Volume per atom, minimum optical phonon frequency and maximum zone-centre phonon frequency without LO shift of crystals of three elements

In the table that follows, each of 10 crystals of three elements is listed with its volume per atom, minimum optical phonon frequency and maximum zone-centre phonon frequency without LO shift, as calculated in SIESTA with AM05.

```
crystal          structure  volume per atom (Å³)  min. optical phonon at Γ (cm⁻¹)  max. phonon at Γ, no LO shift (cm⁻¹)
NbAlO4                Pnc2                 10.13                              142                                867.47
WSiC2               P6_3mc                 11.58                               57                                795.93
TaMoC2              P4/mmm                 10.54                              143                                615.19
YAlN2               P4/mmm                 12.00                             −291                                608.41
SrHfN2                R-3m                 14.08                               93                                600.83
BaTiO3    cubic perovskite                 12.61                             −200                                469.55
MoSiAs              P4/nmm                 15.19                              130                                465.12
LaFe2As2            I4/mmm                 16.79                              127                                325.94
Ca3BiCl3             Pm-3m                 30.26                               35                                251.00
GaInSb2              P-4m2                 32.26                               46                                199.54
```

As a rule, though not without exceptions, a larger volume per atom goes together with a lower maximum zone-centre phonon frequency without LO shift in this table. WSiC2 and TaMoC2 go against this tendency. WSiC2 has the larger volume per atom (11.58 Å³ against 10.54 Å³), yet its maximum zone-centre phonon frequency without LO shift is higher: 795.93 cm⁻¹ against 615.19 cm⁻¹. The volume per atom ranges from 10.13 Å³ for NbAlO4 up to 32.26 Å³ for GaInSb2.

Some of the phonon frequencies listed in the table are negative. These are imaginary frequencies written with a minus sign, and their presence means that the structure, as given, is not stable.